Volume per atom and density for a set of elemental crystals

We calculated the volume per atom and density of 14 elemental crystals. The method was r2SCAN+rVV10, and the program was VASP. The results fill the table below.

\begin{tabular}{lrr}
\hline
crystal & volume per atom (Å³) & density (g/cm³) \\
\hline
Sr (fcc) & 56.32 & 2.58 \\
Te (P3\_121) & 34.43 & 6.15 \\
Bi (C2/m) & 33.13 & 10.47 \\
Lu (bcc) & 29.10 & 9.98 \\
In (I4/mmm) & 25.79 & 7.39 \\
Zr (bcc) & 22.73 & 6.66 \\
Mg (hcp) & 22.30 & 1.81 \\
Ti (fcc) & 17.30 & 4.59 \\
Ti (bcc) & 17.13 & 4.64 \\
Pt (bcc) & 15.39 & 21.05 \\
Ru (bcc) & 13.90 & 12.07 \\
V (hcp) & 13.58 & 6.23 \\
Cu (I4/mmm) & 11.40 & 9.26 \\
C (diamond) & 5.63 & 3.54 \\
\hline
\end{tabular}

Knowing the density of a crystal in this table tells you little about its volume per atom. Density follows from two numbers. One is the mean atomic mass, in u. The other is the volume per atom, in Å³. Divide the first by the second and multiply by 1.6605 to get g/cm³. By density, Te and V are almost twins, at 6.15 g/cm³ and 6.23 g/cm³. By volume per atom they are not. It is 34.43 Å³ for Te and 13.58 Å³ for V.